Calculated ionisation energy, electron affinity and minimum direct gap for films with (11-20) faces

For 10 films with (11-20) faces, the ionisation energy, electron affinity and minimum direct gap were calculated with HSE06@PBE using GPAW 26.7.0, and the results are collected in the table. Before these calculations, the structures were relaxed with PBEsol.

```
crystal,crystal structure,film,ionisation energy (eV),electron affinity (eV),minimum direct gap (eV)
SrZnCdAs2(11-20),P3m1,8.6 Å,4.3,3.09,1.197
InAlSb2(11-20),P3m1,11.2 Å,5.0,3.71,1.690
NaInSe2(11-20),R-3m,6.0 Å,5.3,3.47,1.823
AlN(11-20),P6_3/mmc,13.2 Å,5.4,2.21,3.209
SiGe(11-20),wurtzite,"5.9 Å, H-capped",5.5,2.65,3.251
MgTe(11-20),wurtzite,11.4 Å,6.3,2.89,3.440
AlAgS2(11-20),P3m1,15.7 Å,6.5,3.90,2.602
GaInN2(11-20),–,"7 Å, Ga at the surface",6.5,4.65,1.879
NaLiCl2(11-20),R-3m,5.6 Å,7.2,1.58,5.610
Li2TaNbO6(11-20),R-3,5.2 Å,8.1,2.75,5.345
```

In this set, the minimum direct gap was largest for NaLiCl2(11-20), with 5.610 eV, and smallest for SrZnCdAs2(11-20), with 1.197 eV. The ionisation energy and the minimum direct gap mostly rose together: crystals with a higher ionisation energy generally showed a larger minimum direct gap. Comparing GaInN2(11-20) with SiGe(11-20) went against the tendency: the ionisation energy of GaInN2(11-20) was higher (6.5 eV against 5.5 eV), yet its minimum direct gap was smaller (1.879 eV against 3.251 eV). Averaged over the 3 crystals that contain indium, the minimum direct gap was 1.797 eV. For the other crystals, the mean was 3.522 eV.